**Computed distance to the site's neighbours and substitution energy of selected point defects in crystals that contain palladium**

The distance to the site's neighbours and substitution energy of 10 point defects in crystals that contain palladium are given in the table below. None of these values is measured: each was calculated with PBEsol in the unnamed code.

```
crystal	crystal structure	defect	mean distance to neighbours (Å)	substitution energy (eV)
Mg2Pd3O8	P6_3mc	Au-doped, cell of 26 atoms	2.11	1.79
NiPdGe	P4/nmm	Si-doped, cell of 24 atoms	2.43	-0.65
V2AuPdS4	P-3m1	In-doped, cell of 32 atoms	2.50	5.14
AlPd	CsCl type	Ni-doped, cell of 32 atoms	2.56	0.61
NiPdSiGe	Pm	Al-doped, cell of 32 atoms	2.57	-0.53
ThAl8Pd4	I4/mmm	Ag-doped, cell of 26 atoms	2.72	1.63
Pd	fcc	As-doped, cell of 27 atoms	2.73	-1.27
Pd5SnP	P4/mmm	Ge-doped, cell of 28 atoms	2.78	0.62
Mg4Pd3	R-3	Cu-doped, cell of 28 atoms	2.94	1.28
LaInPd2	P6_3/mmc	Sr-doped, cell of 32 atoms	3.14	0.73
```

Sr-doped LaInPd2 comes out with the largest distance to the site's neighbours in the table, 3.14 Å, whilst Au-doped Mg2Pd3O8 has the smallest distance to the site's neighbours, 2.11 Å. For these crystals, the distance to the site's neighbours and the substitution energy seem to vary independently of each other. Although the distance to the site's neighbours of Ag-doped ThAl8Pd4 (2.72 Å) is very close to that of As-doped Pd (2.73 Å), the substitution energy is quite different: 1.63 eV against -1.27 eV. The defect energies are for neutral defects, with atoms exchanged with the pure elements.